Films with (010) faces compared by work function, net spin moment per atom and surface energy

We calculated the work function, net spin moment per atom and surface energy of 9 films with (010) faces. The method was PBE, and the runs were done in VASP 6.6.1.

| crystal | crystal structure | film | work function (eV) | net moment per atom (μB) | surface energy (J/m²) |
|---|---|---|---|---|---|
| CoNiCuSn(010) | P2_1/m | 6.4 Å | 4.539 | 0.4 | 1.15 |
| Al6CoIr5(010) | Cmmm | 6.4 Å | 4.944 | 0.1 | 1.91 |
| AlCo(010) | C2/m | 7.7 Å | 4.651 | 0.4 | 2.03 |
| MnFeCo2(010) | Immm | 6.1 Å | 4.722 | 2.4 | 2.15 |
| FeNi(010) | Cmmm | 5.4 Å | 4.654 | 1.8 | 2.24 |
| Co4Pd(010) | Immm | 5.3 Å | 4.640 | 1.5 | 2.25 |
| FeCo(010) | Cmmm | 16.1 Å | 4.852 | 2.2 | 2.25 |
| Co2Rh(010) | Immm | 7.2 Å | 4.611 | 1.5 | 2.29 |
| Fe3Co2Pt(010) | Cmmm | 17.5 Å | 4.585 | 2.1 | 2.40 |

Al6CoIr5(010) has the largest work function here, 4.944 eV. CoNiCuSn(010) has the smallest, 4.539 eV. Sorting by surface energy does not sort the work function. The two look unrelated in this set of crystals.